Computed formation energies of crystals that contain tantalum

For 12 crystals that contain tantalum we calculated the formation energies with r2SCAN in VASP 6.6.1, and the results are gathered in the table below. Unlike the other columns, the mean atomic mass comes straight from the formula rather than from the calculations.

```
crystal	mean atomic mass (u)	formation energy (eV/atom)
Sr3HfTa2O9 (Cmmm)	63	-3.33
Ta2AlCu (Pmmm)	113	-0.09
TaNbC2 (Pmmn)	74	-0.71
TaNb5Co4Cu2 (I4/mmm)	84	0.06
TaNb2SbO10 (Pm)	46	-2.60
Hf2TaNb2N5 (Imm2)	79	-1.49
Ta6V7 (R-3m)	111	-0.09
Ta8Ni3Pt (I4_122)	152	-0.30
Ta2S5 (I4/mmm)	75	-0.62
TaSn2BiO6 (Amm2)	72	-1.82
Ta5Nb3N8 (Amm2)	81	-1.30
Ta8Pt (I4/mmm)	183	-0.21
```

On the whole, the mean atomic mass follows the formation energy: where the formation energy is higher, the mean atomic mass tends to be higher too. One exception to this is TaNb5Co4Cu2, which has a higher formation energy than Ta8Ni3Pt (0.06 eV/atom against -0.30 eV/atom), yet its mean atomic mass of 84 u is lower than the 152 u of Ta8Ni3Pt.

Splitting the table helps here: the 3 crystals that contain oxygen reach a mean formation energy of -2.58 eV/atom, and the remaining ones -0.53 eV/atom. Of all the crystals in the table, TaNb5Co4Cu2 has the highest formation energy at 0.06 eV/atom, while Sr3HfTa2O9 has the lowest at -3.33 eV/atom.